Formation energies of crystals that contain indium

We calculated the formation energies of 10 crystals that contain indium with PET-OMAD-S in UPET 0.3.1, and the results are listed below. We did not calculate the mean atomic mass. It is simply worked out from the chemical formula.

```
crystal            mean atomic mass (u)  formation energy (eV/atom)
Y3InN4 (Pmmm)                     54.70                       -1.36
ScGa2InN4 (R3m)                   44.41                       -0.52
Ga5InN6 (P3m1)                    45.62                       -0.47
LiIn (Fd-3m)                      60.88                       -0.31
Li3In (I4/mmm)                    33.91                       -0.25
AlIn5As3P3 (Cm)                   76.56                       -0.24
In5As2P3 (I-4m2)                  81.69                       -0.20
Al2In2Sb3As (R3m)                 90.48                       -0.13
In4B2As3P3 (P1)                   66.55                       -0.05
In2Cu3Sb (Amm2)                   90.34                        0.14
```

A higher formation energy mostly goes with a higher mean atomic mass here, although the trend is not strict. Not all crystals follow this pattern. The formation energy is higher for Li3In (-0.25 eV/atom) than for Y3InN4 (-1.36 eV/atom), whereas the mean atomic mass of Li3In (33.91 u) is lower than that of Y3InN4 (54.70 u). In4B2As3P3 is a further exception. Its formation energy is higher than that of In5As2P3 (-0.05 eV/atom against -0.20 eV/atom), yet its mean atomic mass is lower than that of In5As2P3 (66.55 u against 81.69 u). Of all the crystals in the table, In2Cu3Sb has the highest formation energy at 0.14 eV/atom, while Y3InN4 has the lowest formation energy at -1.36 eV/atom.